### Table of band gaps for crystals that contain arsenic

Calculations with WC in PySCF 2.15.1 gave the band gaps of 14 crystals that contain arsenic, which are collected in the table below. Before these calculations, the structures had been relaxed using PBEsol. The mean atomic mass given in the table was not a result of the calculations but followed from the chemical formula. It is known that WC tends to give band gaps below the measured values.

```
crystal	structure	band gap (eV)	mean atomic mass (u)
Ga4SbAs2P	Pm	0.000	72.68
Nb2AsP	P-6m2	0.000	72.93
BAs	zinc blende	1.077	42.87
Al2BiAs	P-4m2	0.163	84.47
BaCaLi2As2	P-3m1	0.405	56.86
Al3Sb2As	P3m1	0.391	66.56
Ga3As2P	Cm	0.728	65.00
Cs2LiAsBr6	P4/mmm	0.000	82.71
B3As2N	Cmc2_1	1.647	32.71
Mo2AsP	P-6m2	0.000	74.45
InAs	zinc blende	0.000	94.87
AlInAs2	P-4m2	0.624	72.91
Al4As3P	P-43m	1.351	45.46
B6AsN5	P31m	3.553	17.48
```

A mean band gap of 2.092 eV was found for the 3 crystals that contain boron, against 0.333 eV for the rest. The table showed a tendency for the mean atomic mass to be lower in crystals where the band gap was larger. One exception was Al2BiAs, whose band gap of 0.163 eV was larger than the 0.000 eV of Ga4SbAs2P, while its mean atomic mass, 84.47 u, was higher than that of Ga4SbAs2P, 72.68 u.